### Crystals that contain germanium: volume per atom, density and formation energy

Each row of the table belongs to one of 12 crystals that contain germanium and shows its volume per atom, density and formation energy, as VASP 6.6.1 calculates them with r2SCAN.

| crystal | volume per atom (Å³) | density (g/cm³) | formation energy (eV/atom) |
|---|---|---|---|
| Zr4GeAs7 (Pm) | 19.125 | 6.96 | −0.946 |
| Si3Ge4Sn (Cc) | 22.939 | 4.47 | 0.075 |
| LiYGe (P6_3mc) | 19.990 | 4.67 | −0.823 |
| Zr4Co7Ge6 (Im-3m) | 14.091 | 8.41 | −0.557 |
| CoNiGe4 (R-3m) | 14.840 | 7.61 | −0.098 |
| PtGeSb2TeSe4 (Cm) | 26.038 | 6.77 | −0.125 |
| Si3GeO8 (C2) | 14.366 | 2.74 | −2.724 |
| Si3Ge5 (Pmm2) | 21.652 | 4.29 | 0.010 |
| MgGeSnO5 (Amm2) | 11.829 | 5.19 | −2.087 |
| SiGe2 (I4_1/amd) | 21.872 | 4.39 | 0.015 |
| TaGe (zinc blende) | 24.653 | 8.54 | 0.983 |
| ZrSi5Ge6 (Cm) | 21.189 | 4.36 | 0.099 |

Knowing the density of a crystal in this table tells us little about its formation energy. The 5 crystals that contain silicon have a mean density of 4.05 g/cm³, the others a mean of 6.88 g/cm³. With 8.41 g/cm³ and 8.54 g/cm³, Zr4Co7Ge6 and TaGe almost match in density, yet they reach a formation energy of −0.557 eV/atom and 0.983 eV/atom.